**Crystals of space group Cm: formation energy, mean nearest-neighbour distance and density**

The table lists the formation energy, mean nearest-neighbour distance and density of 14 crystals of space group Cm, calculated with r2SCAN in VASP.

| crystal | formation energy (eV/atom) | mean nearest-neighbour distance (Å) | density (g/cm³) |
|---|---|---|---|
| La3ScO6 | -3.72 | 2.214 | 5.8 |
| Zr3Hf4TiO4 | -1.92 | 2.266 | 10.0 |
| Ti2CN | -1.55 | 2.126 | 5.1 |
| Ti5SeS3 | -1.36 | 2.485 | 4.5 |
| AlGa2InAs4 | -0.47 | 2.471 | 5.0 |
| AlIn4AsP4 | -0.43 | 2.490 | 4.5 |
| Cd2Hg2Te3Se | -0.39 | 2.757 | 6.7 |
| AlIn5SbAs3P2 | -0.36 | 2.566 | 5.1 |
| LaAl2GaSb4 | -0.36 | 2.715 | 5.0 |
| TaNb2Al7Co2 | -0.23 | 2.634 | 6.3 |
| GaIn3N4 | -0.23 | 2.043 | 6.7 |
| In5Ag4Au3 | -0.09 | 2.802 | 10.9 |
| Ga6Sb5N | -0.07 | 2.417 | 5.7 |
| HfSi5Ge6 | 0.13 | 2.408 | 5.0 |

In this table the formation energy and the density show no clear relation.